Gap between filled and empty levels and maximum atomic spin moment across point defects in crystals that contain indium

For 6 point defects in crystals that contain indium we have calculated the gap between filled and empty levels and maximum atomic spin moment with LAK, and the runs were done in VASP. The results are tabulated below. Before these calculations, all structures were relaxed with PBEsol.

```
crystal    crystal structure                                                                defect  gap between filled and empty levels (eV)  max. spin moment of an atom (μB)
In2Ge2O7               Fd-3m                                            Mg-doped, cell of 44 atoms                                     0.000                             0.082
InTlSe2               I4/mcm                                                                25% Mg                                     0.338                             0.099
AlInO3                   R3c                                            Pb-doped, cell of 40 atoms                                     0.506                             0.263
InF3                    R-3c  Pb-doped, −1.5% biaxial strain in the (0001) plane, cell of 32 atoms                                     0.764                             0.364
ScInCu2O4               R-3m                                      O interstitial, cell of 33 atoms                                     0.020                             0.458
ScAl2InO6                 R3                                          Sc vacancy, cell of 39 atoms                                     0.000                             0.484
```

As far as this table goes, knowing the maximum atomic spin moment of a crystal tells one little about its gap between filled and empty levels.